Each row of the table is one of 7 films with (0001) faces. The columns hold mean nearest-neighbour distance and net spin moment per atom, and these were computed in VASP with LDA.

| crystal | crystal structure | film | mean nearest-neighbour distance (Å) | net moment per atom (μB) |
|---|---|---|---|---|
| Gd2O3(0001) | P-3m1 | 11.5 Å | 2.281 | 2.800 |
| Mn3Ga(0001) | P6_3/mmc | 4.0 Å | 2.337 | 0.163 |
| NiPd(0001) | – | 8 Å, Pd at the surface | 2.410 | 0.416 |
| Ni(0001) | hcp | 11.9 Å | 2.411 | 0.595 |
| FeNi(0001) | – | 8 Å, Fe at the surface | 2.412 | 1.384 |
| NiCu(0001) | – | 8 Å, Cu at the surface | 2.419 | 0.156 |
| Fe3Ge(0001) | P6_3/mmc | 8.1 Å | 2.426 | 1.229 |

The net spin moment per atom and the mean nearest-neighbour distance show no clear relation in this table. The largest net spin moment per atom in this set belongs to Gd2O3(0001), and the smallest net spin moment per atom belongs to NiCu(0001). Their values are 2.800 μB and 0.156 μB.